## Crystals that contain tantalum: volume per atom, density and minimum optical phonon frequency

Calculations with PET-MAD-S 1.6 in UPET gave the volume per atom, density and minimum optical phonon frequency of 12 crystals that contain tantalum, which are collected in the table. Unlike the other columns, the mean atomic mass was not calculated but derived from the formula.

<table>
<tr><th>crystal</th><th>structure</th><th>mean atomic mass (u)</th><th>volume per atom (Å³)</th><th>density (g/cm³)</th><th>min. optical phonon at Γ (cm⁻¹)</th></tr>
<tr><td>TaNbMo4</td><td>Cmmm</td><td>110</td><td>16.429</td><td>11.08</td><td>138</td></tr>
<tr><td>TiTaMo2</td><td>Heusler</td><td>105</td><td>16.445</td><td>10.62</td><td>177</td></tr>
<tr><td>HfTaSi2</td><td>P2_1/m</td><td>104</td><td>15.864</td><td>10.88</td><td>114</td></tr>
<tr><td>Ta2SiC</td><td>Pmm2</td><td>100</td><td>14.248</td><td>11.71</td><td>110</td></tr>
<tr><td>TaNi2</td><td>I4/mmm</td><td>99</td><td>12.919</td><td>12.78</td><td>177</td></tr>
<tr><td>TaN</td><td>wurtzite</td><td>97</td><td>12.854</td><td>12.59</td><td>112</td></tr>
<tr><td>TaWMoC2</td><td>R3m</td><td>97</td><td>12.015</td><td>13.40</td><td>87</td></tr>
<tr><td>HfTa3WC5</td><td>Imm2</td><td>97</td><td>11.157</td><td>14.37</td><td>-47</td></tr>
<tr><td>ZrTaSiGe</td><td>Pm</td><td>93</td><td>16.822</td><td>9.20</td><td>94</td></tr>
<tr><td>ZrTa6C7</td><td>C2/m</td><td>90</td><td>11.360</td><td>13.17</td><td>78</td></tr>
<tr><td>TaNbP4</td><td>Cm</td><td>66</td><td>16.044</td><td>6.86</td><td>146</td></tr>
<tr><td>Sc2TaVO8</td><td>I-4</td><td>37</td><td>10.710</td><td>5.81</td><td>90</td></tr>
</table>

Although HfTa3WC5 and ZrTa6C7 are close in volume per atom, at 11.157 Å³ and 11.360 Å³, their minimum optical phonon frequency is -47 cm⁻¹ and 78 cm⁻¹ respectively. In general, the minimum optical phonon frequency is higher where the volume per atom is larger. Against the tendency, ZrTaSiGe shows a larger volume per atom than TaNi2 (16.822 Å³ against 12.919 Å³) together with a lower minimum optical phonon frequency (94 cm⁻¹ against 177 cm⁻¹). The 4 crystals that contain carbon have a mean minimum optical phonon frequency of 57 cm⁻¹. The others have a mean of 131 cm⁻¹.

The phonon frequencies are listed below. Where a value is negative, the frequency is imaginary, which means the structure is not stable in this form.